**Computed values for films with (100) faces: band gap and ionisation energy**

The band gap and ionisation energy of 7 films with (100) faces are shown below. They were computed with PySCF 2.15.1 at the LDA level. All structures were first relaxed with PBE. The values were then calculated on these structures.

```
crystal,crystal structure,film,band gap (eV),ionisation energy (eV)
GeSnO4(100),Cmmm,6.5 Å,0.855,8.56
SnO2(100),rutile,12.1 Å,1.069,8.51
Cs2SnCl6(100),Fm-3m,11.4 Å,2.385,7.38
Si2GeN4(100),P2_1/m,13.5 Å,1.002,7.37
CsPbBr3(100),I4/mcm,4.2 Å,1.856,6.23
Sn2SeS(100),Pmn2_1,6.2 Å,0.834,5.45
Al2SeS(100),Pmn2_1,11.2 Å,1.146,5.26
```

The ionisation energy of GeSnO4(100) is 8.56 eV. This is the highest value in the table. The ionisation energy of Al2SeS(100) is the lowest, at 5.26 eV. No clear link between the ionisation energy and the band gap appears in these data. The mean ionisation energy is 7.47 eV for the 4 crystals that contain tin. It is 6.29 eV for the rest.